Below are band gap and maximum atomic spin moment of 10 crystals of four elements. The values come from HSE06 calculations run in VASP. The crystal structures used here had been relaxed with r2SCAN.

```
crystal      structure  band gap (eV)  max. spin moment of an atom (μB)
KLiMnCl6          P312            2.4                              3.31
SrCaRu2O6        I-42m            0.0                              1.45
KLaRu2O6          Imm2            0.0                              0.01
LaFe3B4O12         R32            3.4                              4.29
Sr4WMoO8          Cmmm            0.0                              2.13
FeSbO2F2          C2/c            2.3                              4.28
KLaRu2O6         I-42m            0.0                              1.40
Li7Mn4IrO12         C2            1.7                              3.70
Cr4CdCoO8        F-43m            4.0                              2.92
TiV2RuO6            R3            1.7                              1.91
```

Maximum atomic spin moment ranges from 0.01 μB for KLaRu2O6 (Imm2) to 4.29 μB for LaFe3B4O12. As a rule, the maximum atomic spin moment is larger in crystals whose band gap is larger. The tendency does not hold for Cr4CdCoO8 and FeSbO2F2. Despite a larger band gap (4.0 eV against 2.3 eV), Cr4CdCoO8 has a smaller maximum atomic spin moment, 2.92 μB against 4.28 μB.